# On the mean nearest-neighbour distance and density of crystals that contain tungsten

What follows is a table of 11 crystals that contain tungsten together with their mean nearest-neighbour distance and density. The values are not measured but calculated, using PET-OMAD-S as implemented in UPET. Of the quantities in the table, only the mean atomic mass is not a calculated result, being given by the formula of each crystal.

| crystal | mean nearest-neighbour distance (Å) | density (g/cm³) | mean atomic mass (u) |
|---|---|---|---|
| Ru3WO8 (R-3) | 1.9607 | 8.89 | 51.3 |
| Hf2WSiO8 (Pm) | 1.9266 | 8.83 | 58.1 |
| WSnO4 (Pnna) | 1.9077 | 7.48 | 61.1 |
| Ti2W2SiC3 (P-3m1) | 2.1813 | 9.71 | 65.9 |
| Ta4NbWC6 (P3m1) | 2.2048 | 13.69 | 89.4 |
| VWGe2 (Pmm2) | 2.5415 | 10.65 | 95.0 |
| Ta5W2C7 (R-3m) | 2.1940 | 14.97 | 96.9 |
| TiWGe (P-62m) | 2.5803 | 10.93 | 101.4 |
| TiW3 (C2/m) | 2.6956 | 15.92 | 149.8 |
| TaAgW3 (Cm) | 2.6946 | 17.27 | 168.1 |
| TaNbW12 (Cmmm) | 2.7275 | 18.46 | 177.1 |

The mean nearest-neighbour distances range from 1.9077 Å for WSnO4 up to 2.7275 Å for TaNbW12. A tendency can be seen between the two properties, in that a larger mean nearest-neighbour distance usually comes with a higher mean atomic mass. A departure from this tendency is seen for Ru3WO8 and WSnO4. Of the two, Ru3WO8 has the larger mean nearest-neighbour distance, 1.9607 Å compared with 1.9077 Å, whereas its mean atomic mass, 51.3 u, is lower than the 61.1 u of WSnO4.